Table of maximum zone-centre phonon frequency without LO shift, formation energy and band gap for crystals of space group P3m1

I ran PBEsol calculations in ABINIT on 10 crystals of space group P3m1 to get their maximum zone-centre phonon frequency without LO shift, formation energy and band gap. The table gives the results.

```
crystal,"max. phonon at Γ, no LO shift (cm⁻¹)",formation energy (eV/atom),band gap (eV)
InAuSb2,171.7,0.112,0.0
GaBSbP,667.7,-0.020,0.6
AlGaPN,670.5,-0.539,0.0
Al2BAs2P,629.8,-0.173,0.6
Zn2CdTeS2,317.3,-0.565,0.2
LiInTe2,372.9,-0.514,0.0
ScAlGaN3,701.9,-1.182,1.3
CdSnTeSe,155.2,-0.310,0.0
In2CS,536.7,0.255,0.0
GaBN2,1052.7,-0.594,3.3
```

- There is a tendency for the maximum zone-centre phonon frequency without LO shift to be higher in crystals whose band gap is larger, but it does not hold for every pair.
- An exception I find is Zn2CdTeS2, whose band gap (0.2 eV) is larger than that of AlGaPN (0.0 eV) while its maximum zone-centre phonon frequency without LO shift (317.3 cm⁻¹) is lower than that of AlGaPN (670.5 cm⁻¹).
- Averaged over the 4 crystals that contain gallium, the maximum zone-centre phonon frequency without LO shift is 773.2 cm⁻¹. For the rest it is 363.9 cm⁻¹.